# Calculated Young's modulus, Debye temperature and elastic constant C11 for crystals of four elements

I used SIESTA with PBE+D3 to calculate the Young's modulus, Debye temperature and elastic constant C11 of the 9 crystals of four elements in this table.

```json
[
  {"crystal": "AlGaSbAs (P3m1)", "Young's modulus (GPa)": 85.3, "elastic Debye temperature (K)": 302, "C11 (GPa)": 109.70},
  {"crystal": "AlGaSbP (P3m1)", "Young's modulus (GPa)": 91.3, "elastic Debye temperature (K)": 335, "C11 (GPa)": 116.56},
  {"crystal": "ZnCu2GeTe4 (I-42m)", "Young's modulus (GPa)": 58.9, "elastic Debye temperature (K)": 214, "C11 (GPa)": 81.56},
  {"crystal": "ZnCu2GeSe4 (I-42m)", "Young's modulus (GPa)": 62.0, "elastic Debye temperature (K)": 245, "C11 (GPa)": 86.37},
  {"crystal": "Na2Ag2TeSe (P4mm)", "Young's modulus (GPa)": 43.9, "elastic Debye temperature (K)": 202, "C11 (GPa)": 66.09},
  {"crystal": "Mg2CdHg2S5 (I-4m2)", "Young's modulus (GPa)": 39.6, "elastic Debye temperature (K)": 198, "C11 (GPa)": 85.44},
  {"crystal": "Li2Ag2TeSe (P4mm)", "Young's modulus (GPa)": 34.3, "elastic Debye temperature (K)": 179, "C11 (GPa)": 70.33},
  {"crystal": "Ba2ZnHgO4 (P4/mmm)", "Young's modulus (GPa)": 44.1, "elastic Debye temperature (K)": 197, "C11 (GPa)": 112.17},
  {"crystal": "K2Ag2TeSe (P4mm)", "Young's modulus (GPa)": 28.5, "elastic Debye temperature (K)": 163, "C11 (GPa)": 47.70}
]
```

Of all entries, AlGaSbP comes out with the highest Debye temperature (335 K). The lowest Debye temperature is that of K2Ag2TeSe, at 163 K. As a rule in this table, a higher Debye temperature goes together with a higher Young's modulus.

One pair that does not fit is Na2Ag2TeSe (Debye temperature 202 K, Young's modulus 43.9 GPa) and Ba2ZnHgO4 (Debye temperature 197 K, Young's modulus 44.1 GPa). The Debye temperature of Na2Ag2TeSe is higher, and still its Young's modulus is lower. Taking only the 3 crystals that contain silver, I get a mean Debye temperature of 181 K, against 248 K for all other entries. Replacing one element by the next in its group gives Li2Ag2TeSe 179 K, Na2Ag2TeSe 202 K, K2Ag2TeSe 163 K, so the Debye temperature does not move steadily either way.